Density of states near the Fermi level, mean nearest-neighbour distance and formation energy of crystals that contain iron

This table holds density of states near the Fermi level, mean nearest-neighbour distance and formation energy for 7 crystals that contain iron. The values come from OFR2 calculations run in VASP.

```
crystal       structure  DOS within 0.2 eV of the Fermi level (states/eV per atom)  mean nearest-neighbour distance (Å)  formation energy (eV/atom)
Fe3Sn        Cu3Au type                                                      0.656                               2.6631                        0.08
Fe2Ni2Pd5Si      P4/mmm                                                      0.987                               2.5790                       -0.05
V2FeW           Heusler                                                      0.489                               2.5569                       -0.08
V2FeMo          Heusler                                                      0.455                               2.5472                       -0.14
Fe2Ni2Ir5Si      P4/mmm                                                      1.144                               2.5190                       -0.01
V2CrFe          Heusler                                                      0.405                               2.4706                       -0.17
Fe2Co5Ni2Si      P4/mmm                                                      1.813                               2.3794                        0.09
```

The density of states near the Fermi level and the formation energy tend to rise together: a higher density of states near the Fermi level usually comes with a higher formation energy. The tendency does not hold for Fe2Ni2Pd5Si and Fe3Sn. The density of states near the Fermi level of Fe2Ni2Pd5Si is higher, at 0.987 states/eV per atom against 0.656 states/eV per atom, but its formation energy is lower: -0.05 eV/atom against 0.08 eV/atom. The 3 crystals that contain vanadium have a mean formation energy of -0.13 eV/atom. The others average 0.03 eV/atom. For the formation energy, the two ends of the table are V2CrFe at -0.17 eV/atom and Fe2Co5Ni2Si at 0.09 eV/atom.